## Calculated ionisation energy, band gap and electron affinity of sheets that contain oxygen

We computed the ionisation energy, band gap and electron affinity of 12 sheets that contain oxygen with HSE06@PBE in GPAW 26.7.0. The values are listed below. The geometries entering these calculations come from a prior relaxation with PBE+D3(BJ).

| crystal | form | ionisation energy (eV) | band gap (eV) | electron affinity (eV) |
|---|---|---|---|---|
| TeO2 | single layer | 6.739 | 3.7 | 3.08 |
| AlHO2 | single layer | 7.006 | 5.9 | 1.12 |
| AgSO3F | single layer | 8.101 | 4.1 | 4.02 |
| SnPbO2 | 2 layers | 5.887 | 2.4 | 3.44 |
| PtO2 | turned 180°, O over a deeper O | 8.165 | 3.0 | 5.13 |
| Mg4H2O5 | single layer | 4.984 | 4.2 | 0.83 |
| AsPO4 | 2 layers | 10.037 | 5.9 | 4.11 |
| Hg2SiO4 | 2 layers | 7.985 | 4.3 | 3.73 |
| NbIBrO | single layer | 5.827 | 1.6 | 4.19 |
| Hg3B2O6 | single layer | 7.855 | 5.1 | 2.71 |
| Bi2BrClO2 | single layer | 8.006 | 3.5 | 4.46 |
| HgSO4 | single layer | 8.684 | 4.1 | 4.54 |

Of all entries, PtO2 shows the largest electron affinity, at 5.13 eV, while Mg4H2O5 shows the smallest electron affinity, at 0.83 eV. Looking down the table, one sees that the ionisation energy mostly follows the electron affinity: crystals with a larger electron affinity usually have a higher ionisation energy. NbIBrO is an exception to this trend: its electron affinity is larger than that of Hg3B2O6 (4.19 eV against 2.71 eV), yet its ionisation energy is lower (5.827 eV against 7.855 eV). Although the electron affinity of AsPO4 (4.11 eV) is close to that of NbIBrO (4.19 eV), the two differ clearly in ionisation energy, with 10.037 eV and 5.827 eV.